Crystals that contain lutetium: formation energy and minimum direct gap

This table brings together 7 crystals that contain lutetium and reports their formation energy and minimum direct gap, which we compute with PBE in Quantum ESPRESSO 7.5. The mean atomic mass does not come from the calculations but follows directly from the formula.

```
crystal    structure  formation energy (eV/atom)  mean atomic mass (u)  minimum direct gap (eV)
Lu2ScAlO6         R3                     -3.3948                 51.79                      4.8
Lu2Al3N5        Immm                     -1.2693                 50.09                      1.8
LuF3           P-3c1                     -4.1073                 57.99                      7.4
LuGaO3           R-3                     -2.6764                 58.54                      3.9
Lu2O3           R-3c                     -3.6499                 79.59                      4.6
LuTa2AlO8         P2                     -3.0601                 57.65                      3.9
LaLuO3         P-3m1                     -3.4218                 72.38                      3.4
```

Crystals with a higher formation energy tend to have a smaller minimum direct gap. LuGaO3 and LaLuO3 run against this trend: LuGaO3 has the higher formation energy (-2.6764 eV/atom against -3.4218 eV/atom), yet its minimum direct gap is larger, 3.9 eV against 3.4 eV.